**Results for point defects in crystals that contain titanium: distance to the site's neighbours and change in volume per atom**

For 10 point defects in crystals that contain titanium, the distance to the site's neighbours and change in volume per atom were calculated with GFN1-xTB using tblite and are given below.

\begin{tabular}{lrrrr}
\hline
crystal & crystal structure & defect & mean distance to neighbours (Å) & change in volume (\%) \\
\hline
Ti2O & CdI2 type & S-doped, cell of 27 atoms & 2.3111 & 3.74 \\
Ti4CN3 & Pmmm & 8.33\% O & 2.1706 & 0.62 \\
Ti2CN & R-3m & F-doped, cell of 28 atoms & 2.2345 & 1.61 \\
ZrTi4N5 & R-3m & 5\% B & 2.1333 & 1.00 \\
HfTi3C3N & R3m & Bi-doped, cell of 32 atoms & 2.3385 & 1.13 \\
TiO2 & P4\_2/mnm & Al-doped, +1.2\% biaxial strain in the (001) plane, cell of 24 atoms & 1.9502 & -0.36 \\
Ti & hcp & 5.56\% Ga & 2.9533 & -2.34 \\
Ti4C3 & C2/m & 25\% Pb, +3\% biaxial strain in the (10-10) plane & 2.3451 & 7.90 \\
TiS2 & Fd-3m & Se-doped, cell of 48 atoms & 2.5041 & 0.21 \\
TiN & rock salt & 6.25\% S & 2.3197 & 4.23 \\
\hline
\end{tabular}

With 7.90 %, Ti4C3 with 25% Pb shows the largest change in volume per atom. Ti with 5.56% Ga shows the smallest, with -2.34 %. No consistent trend connects the distance to the site's neighbours with the change in volume per atom here.